We start from a table of 10 point defects in crystals that contain arsenic. For each one it gives the maximum shift of a host atom and outward shift of the neighbours, as calculated with MACE-MPA-0 in MACE.

```
crystal     crystal structure                                                                 defect  max. shift of a host atom (Å)  mean outward shift of neighbours (Å)
AlIn5As6                 P3m1                      Al-on-As antisite (site 4 of 6), cell of 36 atoms                          0.022                                 -0.02
Al4AsP3                  Amm2                                    Al-on-As antisite, cell of 32 atoms                          0.090                                  0.08
TaNbAs2                  Imm2  Nb vacancy, −2.4% biaxial strain in the (001) plane, cell of 35 atoms                          0.110                                 -0.11
AlAs                 wurtzite                                           Al vacancy, cell of 71 atoms                          0.204                                 -0.19
Ga3InSb3As               Amm2                   Ga vacancy (next to 2 As and 2 Sb), cell of 31 atoms                          0.278                                 -0.13
Al3GaAsP3                Pmm2                              P vacancy (site 3 of 3), cell of 31 atoms                          0.388                                 -0.30
AlIn2As2P                Imm2                                           Al vacancy, cell of 29 atoms                          0.397                                 -0.17
Al3As2P                  Imm2                                           As vacancy, cell of 29 atoms                          0.423                                 -0.35
AlInAs2                 P-4m2  In vacancy, −2.4% biaxial strain in the (001) plane, cell of 31 atoms                          0.462                                 -0.39
In7As5P2                  R3m                             As vacancy (site 2 of 5), cell of 41 atoms                          0.746                                 -0.48
```

The largest outward shift of the neighbours in the table is that of the Al-on-As antisite in Al4AsP3, at 0.08 Å. At the other end stands the As vacancy in In7As5P2, with -0.48 Å. On the whole, the maximum shift of a host atom decreases as the outward shift of the neighbours increases. Check the Al-on-As antisite in Al4AsP3 and the Al-on-As antisite in AlIn5As6 for yourself. The Al-on-As antisite in Al4AsP3 has the larger outward shift of the neighbours (0.08 Å, against -0.02 Å for the Al-on-As antisite in AlIn5As6), yet its maximum shift of a host atom (0.090 Å) is larger than that of the Al-on-As antisite in AlIn5As6 (0.022 Å).